## Crystals of two elements: density of states near the Fermi level, density and mean nearest-neighbour distance

The table gives density of states near the Fermi level, density and mean nearest-neighbour distance of 18 crystals of two elements. These are calculated values, obtained with rVV10 in VASP 6.6.1.

| crystal | structure | DOS within 0.2 eV of the Fermi level (states/eV per atom) | density (g/cm³) | mean nearest-neighbour distance (Å) |
|---|---|---|---|---|
| NbW | CsCl type | 0.668 | 13.2 | 2.83 |
| HfAg | P4/nmm | 0.556 | 11.9 | 2.92 |
| V3Ir | Pm-3n | 0.690 | 10.3 | 2.48 |
| ReTe2 | CdI2 type | 0.723 | 9.1 | 2.75 |
| PtSe2 | CdI2 type | 0.233 | 8.9 | 2.58 |
| ReTe2 | P6_3/mmc | 0.850 | 8.9 | 2.74 |
| TiMo | Cmmm | 1.265 | 7.4 | 2.69 |
| TiAg | P4/nmm | 0.516 | 7.3 | 2.87 |
| MgPd | CsCl type | 0.431 | 6.6 | 2.77 |
| MoSi2 | I4/mmm | 0.090 | 6.1 | 2.62 |
| V3Si | Pm-3n | 1.568 | 5.7 | 2.43 |
| In2Se3 | P-3m1 | 0.292 | 5.7 | 2.77 |
| YZn | CsCl type | 1.170 | 5.6 | 3.10 |
| RuSi2 | fluorite | 0.801 | 5.5 | 2.48 |
| Se2C | CdI2 type | 0.696 | 5.3 | 2.31 |
| NbSi2 | Cmcm | 0.436 | 5.3 | 2.54 |
| CoSi2 | fluorite | 0.359 | 4.9 | 2.33 |
| Al2Cu | I4/mmm | 0.348 | 4.4 | 2.65 |

The density of states near the Fermi level does not follow the density in any clear way in this set. V3Si has the highest density of states near the Fermi level in the table, at 1.568 states/eV per atom. MoSi2 has the lowest, at 0.090 states/eV per atom.